## Computed surface energy, minimum direct gap and electron affinity of films that contain antimony

The table lists surface energy, minimum direct gap and electron affinity for 8 films that contain antimony. We compute every value with PBEsol, running Quantum ESPRESSO.

```
crystal            crystal structure   film  surface energy (J/m²)  minimum direct gap (eV)  electron affinity (eV)
VGe2Sb(11-20)                    R3m  3.6 Å                  0.837                     0.41                     4.5
SrSb2O6(10-11)                 P-31m  7.0 Å                  0.883                     2.29                     4.4
AlIn4Sb3As2(010)                  Cm  4.5 Å                  0.422                     1.46                     3.7
In5SbAs4(100)                  I-4m2  4.4 Å                  0.436                     1.09                     3.7
AlIn2SbAs2(11-20)               P3m1  4.3 Å                  0.420                     1.57                     3.7
GaInSbAs(11-20)                  R3m  8.6 Å                  0.533                     0.84                     3.9
AlIn4Sb5(100)                   Imm2  6.9 Å                  0.493                     0.32                     4.5
B5SbAs4(11-20)                   R3m  6.9 Å                  1.473                     0.72                     4.8
```

Of all these crystals, AlIn2SbAs2(11-20) shows the lowest surface energy at 0.420 J/m², while B5SbAs4(11-20) reaches 1.473 J/m², the highest surface energy here. The table shows a clear tendency. Crystals whose surface energy is higher mostly have an electron affinity that is larger too. Take SrSb2O6(10-11) and AlIn4Sb5(100). The surface energy of SrSb2O6(10-11) is higher, 0.883 J/m² against 0.493 J/m², but its electron affinity, 4.4 eV, is smaller than that of AlIn4Sb5(100), 4.5 eV.